## Crystals of space group Cmmm: density and volume per atom

The density and volume per atom given here for 12 crystals of space group Cmmm are computed values. They come from optB88-vdW calculations carried out with SIESTA. The mean atomic mass in the table comes from the formula alone. No calculation was needed for it.

```json
[
  {"crystal": "YOs2ReSi2", "mean atomic mass (u)": 118.62, "density (g/cm³)": 11.8, "volume per atom (Å³)": 16.7},
  {"crystal": "YRh2ReSi2", "mean atomic mass (u)": 89.52, "density (g/cm³)": 9.0, "volume per atom (Å³)": 16.6},
  {"crystal": "ZrTi2VSi4", "mean atomic mass (u)": 43.78, "density (g/cm³)": 4.7, "volume per atom (Å³)": 15.5},
  {"crystal": "WSi", "mean atomic mass (u)": 105.96, "density (g/cm³)": 11.8, "volume per atom (Å³)": 14.9},
  {"crystal": "ZrTiNi4Si4", "mean atomic mass (u)": 48.62, "density (g/cm³)": 5.9, "volume per atom (Å³)": 13.6},
  {"crystal": "Zr3NbC4", "mean atomic mass (u)": 51.83, "density (g/cm³)": 6.8, "volume per atom (Å³)": 12.6},
  {"crystal": "Zr3TaC4", "mean atomic mass (u)": 62.83, "density (g/cm³)": 8.3, "volume per atom (Å³)": 12.6},
  {"crystal": "ScTaO4", "mean atomic mass (u)": 48.32, "density (g/cm³)": 6.7, "volume per atom (Å³)": 12.1},
  {"crystal": "CuBiH4", "mean atomic mass (u)": 46.09, "density (g/cm³)": 6.6, "volume per atom (Å³)": 11.5},
  {"crystal": "MnFe3", "mean atomic mass (u)": 55.62, "density (g/cm³)": 8.2, "volume per atom (Å³)": 11.2},
  {"crystal": "ScAl2InN4", "mean atomic mass (u)": 33.72, "density (g/cm³)": 5.2, "volume per atom (Å³)": 10.7},
  {"crystal": "Al3InN4", "mean atomic mass (u)": 31.47, "density (g/cm³)": 5.3, "volume per atom (Å³)": 9.8}
]
```

Of all crystals listed, YOs2ReSi2 has the largest volume per atom (16.7 Å³). Al3InN4 has the smallest volume per atom (9.8 Å³). There is a tendency for volume per atom and mean atomic mass to move in the same direction. Crystals with a larger volume per atom mostly show a higher mean atomic mass. Compare ZrTi2VSi4 with MnFe3. The volume per atom is 15.5 Å³ for ZrTi2VSi4 and 11.2 Å³ for MnFe3. The mean atomic mass, however, is 43.78 u for ZrTi2VSi4 and 55.62 u for MnFe3, so that of ZrTi2VSi4 is lower.